Electron affinity, ionisation energy, band gap and surface energy relative to the bulk and H2 of films with (110) faces

The table that follows gathers 10 films with (110) faces together with their electron affinity, ionisation energy, band gap and surface energy relative to the bulk and H2. The values are not measured but calculated, with PBEsol as implemented in Quantum ESPRESSO.

```
crystal,crystal structure,film,electron affinity (eV),ionisation energy (eV),band gap (eV),surface energy against bulk and H2 (J/m²)
SiC(110),zinc blende,"6.2 Å, H-capped",2.821,5.163,2.34,-0.059
C(110),diamond,"6.3 Å, H-capped",1.046,3.321,2.28,-0.821
Si(110),C2/m,"6.5 Å, H-capped",3.123,5.179,2.06,0.112
Ge(110),diamond,"4.0 Å, H-capped",3.125,4.890,1.76,0.296
SnC(110),zinc blende,"8.9 Å, H-capped",2.772,4.508,1.74,-0.241
Si3Sn(110),C2/m,"7.7 Å, H-capped",3.441,4.968,1.53,0.262
Si3Ge(110),Pmn2_1,"10.4 Å, H-capped",3.652,4.913,1.26,0.252
SiSn(110),zinc blende,"8.5 Å, H-capped",3.406,4.556,1.15,0.293
SiGe(110),zinc blende,"7.9 Å, H-capped",3.397,4.542,1.14,0.221
GeSn(110),zinc blende,"6.5 Å, H-capped",3.682,4.588,0.91,0.398
```

The highest surface energy relative to the bulk and H2 in the table belongs to GeSn(110) and the lowest to C(110). On the whole, crystals with a higher surface energy relative to the bulk and H2 also have a larger electron affinity, although the rule is not without exceptions. Consider Ge(110) and Si3Ge(110). The surface energy relative to the bulk and H2 is 0.296 J/m² for Ge(110) and 0.252 J/m² for Si3Ge(110), so Ge(110) has the higher surface energy relative to the bulk and H2. Its electron affinity, however, is smaller: 3.125 eV, as against 3.652 eV. Among the crystals that contain carbon, of which there are 3, the surface energy relative to the bulk and H2 averages -0.374 J/m², while among the rest it averages 0.262 J/m².